For 9 crystals of space group P3m1, densities of states near the Fermi level were calculated with WC, using GPAW. The results are tabulated below. Geometry came from a prior rev-vdW-DF2 relaxation. The mass column is derived from the formula alone.

| crystal | DOS within 0.2 eV of the Fermi level (states/eV per atom) | mean atomic mass (u) |
|---|---|---|
| MnSnN2 | 0.428 | 50.4 |
| Mo3Ge2Sn2C3 | 0.529 | 70.7 |
| Zr2Mo3Sn2C3 | 0.673 | 74.4 |
| SiSbBr | 0.354 | 76.6 |
| SiSbI | 0.469 | 92.2 |
| Mo3Sn2Pb2C3 | 0.501 | 97.6 |
| GaGe2SbTe5 | 0.283 | 108.3 |
| TaWTeSe3 | 0.473 | 121.6 |
| Ge2SnPbTe5 | 0.497 | 123.2 |

Density of states near the Fermi level is highest for Zr2Mo3Sn2C3, at 0.673 states/eV per atom, and lowest for GaGe2SbTe5, at 0.283 states/eV per atom. Sorting by mean atomic mass gives no recognisable pattern in density of states near the Fermi level. For the 3 crystals that contain molybdenum, the mean density of states near the Fermi level comes to 0.568 states/eV per atom. The other crystals give 0.417 states/eV per atom.